### Calculated densities of states near the Fermi level of crystals that contain nickel

For 11 crystals that contain nickel, the densities of states near the Fermi level were calculated with LDA using SIESTA 5.4.2, and the values are given below. Relaxation of the crystal structures was carried out earlier with PBEsol. Unlike the other columns, the mean atomic mass follows directly from the formula.

| crystal | structure | DOS within 0.2 eV of the Fermi level (states/eV per atom) | mean atomic mass (u) |
|---|---|---|---|
| Al3CoNiPt | P4mm | 0.5 | 66 |
| Tl2NiPbTe4 | I-42m | 0.7 | 148 |
| Al4NiCu2Ir | Pmm2 | 0.3 | 61 |
| Al2NiPt | Pmn2_1 | 0.4 | 77 |
| CoNi | P4/mmm | 1.2 | 59 |
| In2Ni3Se2 | R-3m | 0.6 | 81 |
| NiRhRu | I4mm | 1.3 | 88 |
| Al5Ni | Amm2 | 0.4 | 32 |
| SrNiO2 | Cmcm | 0.5 | 45 |
| AlNi2AuSb2 | R3m | 0.4 | 97 |
| Fe3CoNi3 | Imm2 | 1.1 | 58 |

The lowest density of states near the Fermi level was calculated for Al4NiCu2Ir and the highest for NiRhRu, with values of 0.3 states/eV per atom and 1.3 states/eV per atom respectively. The density of states near the Fermi level does not follow the mean atomic mass in any clear way here. The mean density of states near the Fermi level is 0.4 states/eV per atom for the 5 crystals that contain aluminium and 0.9 states/eV per atom for all others.